The volumes per atom of crystals of the Cu3Au type that contain molybdenum

Using VASP with PBE, the volumes per atom were calculated for 6 crystals of the Cu3Au type that contain molybdenum, and the results are gathered in the table. The mean atomic mass in the table requires no calculation, since it follows from the formula.

<table>
<tr><th>crystal</th><th>mean atomic mass (u)</th><th>volume per atom (Å³)</th></tr>
<tr><td>Pr3Mo</td><td>129.7</td><td>28.9</td></tr>
<tr><td>MoBi3</td><td>180.7</td><td>26.6</td></tr>
<tr><td>MoSb3</td><td>115.3</td><td>23.2</td></tr>
<tr><td>MoAs3</td><td>80.2</td><td>17.6</td></tr>
<tr><td>MoP3</td><td>47.2</td><td>14.3</td></tr>
<tr><td>Cu3Mo</td><td>71.6</td><td>13.3</td></tr>
</table>

The volume per atom spans from 13.3 Å³ for Cu3Mo up to 28.9 Å³ for Pr3Mo. The volume per atom and the mean atomic mass tend to rise together, with a larger volume per atom generally accompanied by a higher mean atomic mass. Still, there are departures from the trend, such as Pr3Mo and MoBi3. Here Pr3Mo has the larger volume per atom, at 28.9 Å³ against 26.6 Å³, while its mean atomic mass is lower, at 129.7 u against 180.7 u.